Calculated degree of spin polarisation near the Fermi level and net spin moment per atom for crystals of three elements

Below are 14 crystals of three elements, each with its degree of spin polarisation near the Fermi level and net spin moment per atom as calculated with r2SCAN in Quantum ESPRESSO. Structure relaxation was done separately, with PBEsol.

```
crystal	degree of spin polarisation (%)	net moment per atom (μB)
Mn3NiP (P4/mmm)	34	2.244
Fe3NiO6 (R3)	14	1.217
CrFeB2 (Pmc2_1)	23	0.953
MnNi2Si (Heusler)	20	1.078
MnNi6Pt (P4/mmm)	71	1.043
Mn2NiPt (P4/mmm)	3	2.237
MnFe6Pt (P4/mmm)	62	2.619
LaCrSi (P4/nmm)	10	0.939
LaMnSi (P4/nmm)	20	0.975
Fe3NiPt (P4mm)	60	2.022
Mg2CrB6 (P6/mmm)	43	0.247
Fe6NiPt (P4/mmm)	57	2.334
Mn3NiN (P4/mmm)	37	2.118
FeNi3B2 (Fmm2)	43	0.504
```

The degree of spin polarisation near the Fermi level ranges from 3 % for Mn2NiPt up to 71 % for MnNi6Pt. Knowing the net spin moment per atom of a crystal in this table tells us little about its degree of spin polarisation near the Fermi level.